The table lists the Debye temperature, elastic constant C33, elastic constant C13 and formation energy of 13 crystals that contain gallium, calculated with SevenNet-0 in SevenNet 0.13.0.

```
crystal     structure  elastic Debye temperature (K)  C33 (GPa)  C13 (GPa)  formation energy (eV/atom)
GaInSb2          P3m1                            159       59.3      26.04                       −0.12
GaAlSb2           R3m                            203       71.1      32.27                       −0.17
Ga2SbAs         P-4m2                            207       71.5      36.49                       −0.22
BaAlGaH2O3      P-62c                            377      101.4      47.17                       −1.70
LaZnGa          P-6m2                            149       45.3      48.06                       −0.56
GaHgSn2O6          R3                            330      130.0      73.49                       −1.32
LiGaSn2O6          R3                            446      207.2      77.28                       −1.75
GaCuSn2O6          R3                            401      173.3      89.33                       −1.41
La2AlGaO6         R-3                            497      294.1      96.72                       −3.02
NbGa10Mo          R-3                            163      155.3     102.83                       −0.16
ScGa2InO6       P-3m1                            520      246.7     123.77                       −2.24
GaBiO3       P6_3/mmc                            324      216.3     133.99                       −1.49
Ti2GaCo3     P6_3/mmc                            342      277.0     142.76                       −0.45
```

Of all entries, the formation energy is highest for GaInSb2, at −0.12 eV/atom, and lowest for La2AlGaO6, at −3.02 eV/atom. The table shows formation energy and Debye temperature moving in opposite directions: where the formation energy is higher, the Debye temperature is mostly lower. The tendency does not hold for GaAlSb2 and LaZnGa. Although GaAlSb2 has a higher formation energy (−0.17 eV/atom, against −0.56 eV/atom for LaZnGa), its Debye temperature of 203 K is higher than the 149 K of LaZnGa. The 7 crystals that contain oxygen have a mean formation energy of −1.85 eV/atom, compared with −0.28 eV/atom for the rest.